## Crystals of space group P6/mmm and their calculated formation energy, mean nearest-neighbour distance and density

I ran PET-OMat-S calculations in UPET for 8 crystals of space group P6/mmm, and the table gives the resulting formation energy, mean nearest-neighbour distance and density.

| crystal | formation energy (eV/atom) | mean nearest-neighbour distance (Å) | density (g/cm³) |
|---|---|---|---|
| YPt5 | -0.703 | 2.754 | 16.030 |
| GdCo5 | -0.087 | 2.503 | 9.014 |
| CaPd5 | -0.367 | 2.755 | 8.601 |
| PrMn3C2 | -0.031 | 2.219 | 8.072 |
| GaFe2 | -0.007 | 2.446 | 7.933 |
| YAl2Ru3 | -0.389 | 2.632 | 7.252 |
| YCd2 | -0.352 | 3.018 | 6.969 |
| RuSi2 | 0.264 | 2.498 | 6.427 |

At the upper end of the formation energy values is RuSi2 with 0.264 eV/atom. At the lower end is YPt5 with -0.703 eV/atom. On the whole, the formation energy runs against the mean nearest-neighbour distance: where the mean nearest-neighbour distance is larger, the formation energy is usually lower. One departure from the trend: YCd2 has a larger mean nearest-neighbour distance than YPt5 (3.018 Å versus 2.754 Å), while its formation energy is higher (-0.352 eV/atom versus -0.703 eV/atom).